Table of gap between filled and empty levels and outward shift of the neighbours for point defects in crystals that contain nitrogen

The table below lists the gap between filled and empty levels and outward shift of the neighbours of 20 point defects in crystals that contain nitrogen, calculated with r2SCAN in VASP 6.6.1.

| crystal | crystal structure | defect | gap between filled and empty levels (eV) | mean outward shift of neighbours (Å) |
|---|---|---|---|---|
| Ga8As7N | R3 | Ga vacancy (site 3 of 4), cell of 31 atoms | 0.00 | −0.23 |
| GaInN2 | P3m1 | N vacancy (next to 1 Ga and 3 In), cell of 35 atoms | 0.00 | −0.08 |
| Al2GaN3 | Cm | N vacancy (site 1 of 6), cell of 35 atoms | 0.31 | −0.07 |
| YScAlN3 | Cm | Sc-on-Y antisite (site 2 of 2), cell of 24 atoms | 0.83 | −0.06 |
| Al2InN3 | P3m1 | N vacancy (site 3 of 6), cell of 47 atoms | 0.00 | 0.02 |
| NaSi2N3 | Cmc2_1 | N vacancy (5-fold site), cell of 35 atoms | 1.22 | 0.04 |
| Al2Ga4InN7 | R3m | Ga-on-Al antisite (site 1 of 2), cell of 42 atoms | 1.39 | 0.05 |
| Mg2AlIN2 | I-4m2 | N vacancy, cell of 29 atoms | 0.23 | 0.07 |
| Sc3GaIn4N8 | P3m1 | N vacancy (site 7 of 8), cell of 47 atoms | 0.00 | 0.08 |
| CaLiN | Pnma | Ca-on-Li antisite, cell of 24 atoms | 0.00 | 0.10 |
| ScAlN2 | Cm | Sc vacancy (site 3 of 3), cell of 35 atoms | 0.00 | 0.11 |
| Zn4Si3GeN8 | P1 | Zn vacancy (site 1 of 4), cell of 31 atoms | 0.05 | 0.12 |
| Si3Ge3N8 | P-6 | Si vacancy, cell of 27 atoms | 0.00 | 0.13 |
| Si2Ge3SnN8 | Pm | N vacancy (site 4 of 8), cell of 27 atoms | 0.00 | 0.15 |
| AlIn5N6 | P3m1 | In vacancy (site 4 of 5), cell of 35 atoms | 0.04 | 0.21 |
| Al3Ga2InN6 | Cm | Al vacancy (site 2 of 3), cell of 35 atoms | 0.38 | 0.23 |
| Ge3N4 | Fd-3m | Ge vacancy (4-fold site), cell of 27 atoms | 0.51 | 0.27 |
| Al2GaInN4 | I-4 | Ga vacancy, cell of 39 atoms | 0.41 | 0.27 |
| Al5InN6 | Cm | Al vacancy (site 1 of 5), cell of 35 atoms | 0.36 | 0.28 |
| AlIn2N3 | P3m1 | Al vacancy (site 2 of 2), cell of 35 atoms | 0.00 | 0.54 |

At the top of the range in outward shift of the neighbours sits the Al vacancy in AlIn2N3 with 0.54 Å, and at the bottom the Ga vacancy in Ga8As7N with −0.23 Å. In this table, the outward shift of the neighbours and the gap between filled and empty levels show no clear relation.